## Calculated maximum gap near the Fermi level, outward shift of the neighbours and maximum shift of a host atom for point defects in crystals that contain aluminium

For 10 point defects in crystals that contain aluminium, maximum gap near the Fermi level, outward shift of the neighbours and maximum shift of a host atom were calculated with PBE, using VASP. The results are collected below.

```
crystal     crystal structure                                               defect  max. gap near the Fermi level (eV)  mean outward shift of neighbours (Å)  max. shift of a host atom (Å)
Al3Sb2As                 P3m1    Sb-on-As antisite (site 2 of 2), cell of 48 atoms                                 0.2                                  0.13                           0.17
Al2AsP                  P-4m2                   P-on-Al antisite, cell of 32 atoms                                 0.6                                  0.05                           0.10
Al3GaSb2P2              P-4m2                  Al-on-Ga antisite, cell of 32 atoms                                 0.9                                  0.00                           0.01
GaAlP2                    R3m                  Al-on-Ga antisite, cell of 28 atoms                                 1.6                                 -0.01                           0.01
Sc2AlGaN4              P4/mmm                  Al-on-Ga antisite, cell of 32 atoms                                 0.4                                 -0.06                           0.07
Al2O3                    C2/m            O vacancy (site 2 of 3), cell of 29 atoms                                 3.5                                 -0.07                           0.15
AlIn2As2P                P3m1  In vacancy (next to 1 As and 3 P), cell of 23 atoms                                 0.5                                 -0.17                           0.18
Sc2AlInO6                  R3                  Al-on-In antisite, cell of 40 atoms                                 3.7                                 -0.19                           0.27
Al4As3P                  Pmm2                          P vacancy, cell of 31 atoms                                 0.7                                 -0.20                           0.29
Al7As3P4                  R3m           As vacancy (site 3 of 3), cell of 41 atoms                                 0.6                                 -0.29                           0.39
```

Maximum shift of a host atom and outward shift of the neighbours mostly change in opposite directions, with larger maximum shifts of a host atom going along with smaller outward shifts of the neighbours. The trend does not always hold. The Sb-on-As antisite in Al3Sb2As has a larger maximum shift of a host atom than the Al-on-Ga antisite in GaAlP2 (0.17 Å against 0.01 Å), yet its outward shift of the neighbours is larger: 0.13 Å compared with -0.01 Å. Crystals that contain gallium, 3 in number, average 0.03 Å in maximum shift of a host atom, compared with 0.22 Å for the rest.